Using UPET 0.3.1, the longitudinal speeds of sound of 10 crystals of four elements were calculated with PET-OMat-S. The results are set out in the table below. The mean atomic mass needs no calculation of this kind, since it follows from the formula alone.

| crystal | mean atomic mass (u) | longitudinal speed of sound (km/s) |
|---|---|---|
| MgCd4Te4Se (R3m) | 106.3 | 3.228 |
| VPd3Pt2Si3 (Pm) | 93.8 | 4.703 |
| HfTi2VO8 (P-1) | 37.8 | 7.854 |
| NiPdSiGe (Pmn2_1) | 66.5 | 5.141 |
| Cs7K5In2As6 (Pm) | 90.3 | 2.079 |
| Cr2W2P3N (P3m1) | 72.3 | 5.819 |
| ScRuBi2O6 (R3) | 66.0 | 4.601 |
| YSc3GaN5 (Cm) | 36.4 | 7.406 |
| Hf2AlAsTe2 (P-4m2) | 119.0 | 3.385 |
| CoNi2PtSi4 (Pm) | 60.5 | 5.894 |

No crystal in the table exceeds HfTi2VO8 in longitudinal speed of sound, which reaches 7.854 km/s there, and none falls below Cs7K5In2As6, at 2.079 km/s. On the whole, the mean atomic mass is lower where the longitudinal speed of sound is higher, though the tendency is not without exceptions. An exception is Cr2W2P3N: its longitudinal speed of sound is higher than that of ScRuBi2O6 (5.819 km/s against 4.601 km/s), yet its mean atomic mass is higher (72.3 u against 66.0 u).